## Maximum shift of a host atom and outward shift of the neighbours for a set of sulfur vacancies

Calculated values of maximum shift of a host atom and outward shift of the neighbours are reported here for 11 sulfur vacancies. All calculations used PBEsol as implemented in Quantum ESPRESSO 7.5.

| crystal | crystal structure | defect | max. shift of a host atom (Å) | mean outward shift of neighbours (Å) |
|---|---|---|---|---|
| Pb3SeS2 | P-3m1 | S vacancy, cell of 23 atoms | 0.106 | -0.05 |
| Zr2CS | P6_3/mmc | S vacancy, cell of 31 atoms | 0.026 | 0.01 |
| Rb4GeS4 | P-43m | S vacancy, cell of 35 atoms | 0.289 | -0.09 |
| BaS | rock salt | S vacancy, cell of 31 atoms | 0.073 | 0.07 |
| Cd5HgSeS5 | P3m1 | S vacancy (site 2 of 5), cell of 35 atoms | 1.160 | -0.36 |
| HfSiS | P4/nmm | S vacancy, cell of 23 atoms | 0.053 | 0.01 |
| Cd2HgS3 | P3m1 | S vacancy (site 1 of 6), cell of 35 atoms | 0.979 | -0.13 |
| Zn2SeS | Cm | S vacancy (site 1 of 3), cell of 35 atoms | 0.648 | -0.15 |
| Pb4TeSe2S | C2/m | S vacancy, cell of 31 atoms | 0.083 | -0.01 |
| Zn2Cd2SeS3 | Pm | S vacancy (site 1 of 3), cell of 31 atoms | 0.626 | -0.30 |
| Ge6Te3SeS2 | P1 | S vacancy (site 1 of 2), cell of 23 atoms | 0.756 | -0.04 |

Crystals with a larger maximum shift of a host atom tend to have a smaller outward shift of the neighbours. The tendency does not hold for the S vacancy in Cd2HgS3 compared with the S vacancy in Zn2Cd2SeS3. With maximum shift of a host atom values of 0.979 Å and 0.626 Å, their outward shifts of the neighbours are -0.13 Å and -0.30 Å, so the outward shift of the neighbours of the S vacancy in Cd2HgS3 is larger. The largest maximum shift of a host atom in the table belongs to the S vacancy in Cd5HgSeS5 (1.160 Å), the smallest to the S vacancy in Zr2CS (0.026 Å).